## Lattice parameter b, band gap and lattice parameter a of crystals of space group P2/m that contain nitrogen

Listed here are 7 crystals of space group P2/m that contain nitrogen together with their lattice parameter b, band gap and lattice parameter a. The values were computed with PBEsol in ABINIT.

```
crystal     b (Å)  band gap (eV)  a (Å)
ScAlIn2N4   3.172           0.94   5.47
Sc3Ga2InN6  3.151           1.18   5.38
ScGaN2      3.090           1.22   5.30
Sc3GaIn2N6  3.196           1.32   5.46
ScAlGa2N4   3.029           1.33   5.16
ScInN2      3.240           1.55   5.55
ScAlGaInN4  3.098           1.83   5.29
```

- As a tendency, the crystals whose lattice parameter b is larger also show a larger lattice parameter a.
- Sc3GaIn2N6 and ScAlIn2N4 do not follow the tendency. The lattice parameter b is 3.196 Å for Sc3GaIn2N6 and 3.172 Å for ScAlIn2N4, so larger for Sc3GaIn2N6, while the lattice parameter a of Sc3GaIn2N6 (5.46 Å) is smaller than that of ScAlIn2N4 (5.47 Å).
- Averaged over the 3 crystals that contain aluminium, the lattice parameter a is 5.31 Å, against 5.42 Å for the remaining crystals.
- The lattice parameter a ranges from 5.16 Å for ScAlGa2N4 to 5.55 Å for ScInN2.